The table below listed the maximum zone-centre phonon frequency without LO shift, minimum optical phonon frequency and volume per atom of 13 crystals that contain nickel, all calculated with PBE in the unnamed code.

```
crystal             max. phonon at Γ, no LO shift (cm⁻¹)  min. optical phonon at Γ (cm⁻¹)  volume per atom (Å³)
NiIr11 (P-6m2)                                    243.20                             24.4                14.302
Rb2NiTe2 (Immm)                                   227.81                             40.2                34.901
MnCoNi6 (P4/mmm)                                  275.16                            152.8                11.175
NiAu7 (Fm-3m)                                     158.63                             34.7                17.147
Ti4CrFe2Ni (R3m)                                  280.39                            158.3                13.259
La2InNiSb4 (P-4m2)                                160.77                            −58.4                26.484
PrNi2Si2 (I4/mmm)                                 358.67                            106.4                15.657
NiAgAu2 (F-43m)                                   160.14                            104.0                16.272
MnAlNiSi (F-43m)                                  348.11                            236.9                11.445
Ti2GaNi2P (R3m)                                   312.58                            138.5                14.590
VNi4Mo (C2/m)                                     281.04                            129.6                11.927
Zr2TiNiSi4 (Pm)                                   418.25                             92.8                15.632
NiAg (P4/mmm)                                     222.44                            157.2                14.256
```

As a rule, though not without exceptions, the crystals with the higher minimum optical phonon frequency were those with the smaller volume per atom. This did not hold for NiAgAu2 and NiIr11. Although the minimum optical phonon frequency was higher for NiAgAu2 (104.0 cm⁻¹) than for NiIr11 (24.4 cm⁻¹), the volume per atom of NiAgAu2 (16.272 Å³) was larger than that of NiIr11 (14.302 Å³). The volume per atom was largest for Rb2NiTe2 and smallest for MnCoNi6, with values of 34.901 Å³ and 11.175 Å³.

In the table of phonon frequencies, a negative value stood for an imaginary frequency, which meant that the structure was not stable in this form.